### Effective electron mass, density and band gap of crystals that contain caesium

The table lists the effective electron mass, density and band gap of 12 crystals that contain caesium, calculated with PBE in GPAW 26.7.0.

| crystal | structure | electron mass (mₑ) | density (g/cm³) | band gap (eV) |
|---|---|---|---|---|
| Cs2CdFeSi6N6 | Fm-3m | 0.838 | 2.520 | 1.7 |
| Cs2GaTlI3F3 | R3m | 0.618 | 4.456 | 1.2 |
| CsAuF2 | R-3m | 0.534 | 7.280 | 0.4 |
| CsCaF3 | cubic perovskite | 0.460 | 3.970 | 6.9 |
| CsNaF2 | R-3m | 0.443 | 4.002 | 5.5 |
| CsRbLi4Cl6 | C2/m | 0.439 | 2.595 | 5.2 |
| Cs2Li2Br3Cl | P4mm | 0.382 | 3.436 | 4.1 |
| CsRbK2I2Br2 | I-4m2 | 0.381 | 3.092 | 3.8 |
| Cs2CdSnI6 | P4/m | 0.357 | 4.526 | 0.7 |
| Cs3KAg2As2 | Pm | 0.288 | 4.527 | 0.9 |
| CsRbPb2Br6 | P4/mmm | 0.225 | 4.288 | 1.7 |
| CsPbBr3 | cubic perovskite | 0.223 | 4.445 | 1.7 |

Density ranges from 2.520 g/cm³ for Cs2CdFeSi6N6 to 7.280 g/cm³ for CsAuF2. Density and band gap tend to move in opposite directions in this table. An exception: CsNaF2, with density 4.002 g/cm³, has a band gap of 5.5 eV, while Cs2CdFeSi6N6, with density 2.520 g/cm³, has 1.7 eV. So CsNaF2 has the higher density, but its band gap is larger. The 4 crystals that contain fluorine have a mean density of 4.927 g/cm³, the others one of 3.679 g/cm³.